### Surface energy and density of states near the Fermi level of films that contain tungsten

Listed here are 11 films that contain tungsten with their surface energy and density of states near the Fermi level, calculated at the PBE level using CP2K.

```
crystal	crystal structure	film	surface energy (J/m²)	DOS within 0.2 eV of the Fermi level (states/eV per atom)
WSi3C4(11-20)	P3m1	4.7 Å	2.329	0.2
W6C5(110)	C2/m	8.7 Å	2.189	0.4
WMoN2(110)	I4mm	8.0 Å	1.746	0.4
TiWO4(100)	I-4m2	5.9 Å	1.212	0.5
HfWO4(101)	P4/mmm	8.7 Å	0.955	0.6
W3SiGe5(010)	Fmm2	14.1 Å	1.619	0.6
WC(11-20)	WC type	5.8 Å	3.825	0.6
WMoSi2Ge2(010)	Amm2	7.0 Å	1.915	0.7
TiVW2N2(100)	Imm2	4.2 Å	1.893	0.8
TiRh2W(110)	P4/mmm	9.8 Å	2.558	1.1
W2Mo5(110)	C2/m	4.3 Å	-128.752	1.2
```

Across this set, the surface energy gives no reliable indication of the density of states near the Fermi level. Crystals that contain carbon, of which there are 3, average 0.4 states/eV per atom in density of states near the Fermi level, while the others average 0.7 states/eV per atom.